We calculated the volume per atom, lattice thermal conductivity at 300 K and band gap of 11 crystals that contain rubidium with PBEsol. The calculations were run in VASP, and the results are collected in the table below. Unlike the other columns, the mean atomic mass was not calculated but simply taken from the formula. Band gaps calculated with PBEsol are usually smaller than measured ones.

```
crystal                    volume per atom (Å³)  lattice thermal conductivity at 300 K (W/(m K))  band gap (eV)  mean atomic mass (u)
Rb2PdCl4 (P4/mmm)                         31.65                                              0.6          1.646                  59.9
RbInTe2 (I4/mcm)                          35.34                                              1.1          1.021                 113.9
RbCaSb (P4/nmm)                           39.80                                              1.3          1.589                  82.4
Rb2PtTe2 (Immm)                           34.19                                              1.4          0.852                 124.2
RbCaAs (P4/nmm)                           34.11                                              1.5          1.353                  66.8
Rb2PtSe2 (Immm)                           28.66                                              2.1          0.897                 104.8
RbLuTe2 (R-3m)                            34.88                                              2.2          1.161                 128.9
RbLaSe2 (R-3m)                            33.02                                              2.5          2.164                  95.6
RbLaS2 (R-3m)                             29.72                                              3.0          2.510                  72.1
RbMgF3 (cubic perovskite)                 13.33                                              5.0          7.150                  33.4
Rb2PdC2 (P-3m1)                           25.83                                              6.3          1.491                  60.3
```

Broadly, the volume per atom moves against the lattice thermal conductivity at 300 K: a higher lattice thermal conductivity at 300 K mostly goes with a smaller volume per atom. RbLuTe2 and Rb2PdCl4 show an exception. The lattice thermal conductivity at 300 K is higher for RbLuTe2 (2.2 W/(m K), against 0.6 W/(m K) for Rb2PdCl4), yet the volume per atom of RbLuTe2 is larger: 34.88 Å³ against 31.65 Å³. Of the crystals listed, Rb2PdC2 has the highest lattice thermal conductivity at 300 K, at 6.3 W/(m K), and Rb2PdCl4 has the lowest lattice thermal conductivity at 300 K, at 0.6 W/(m K).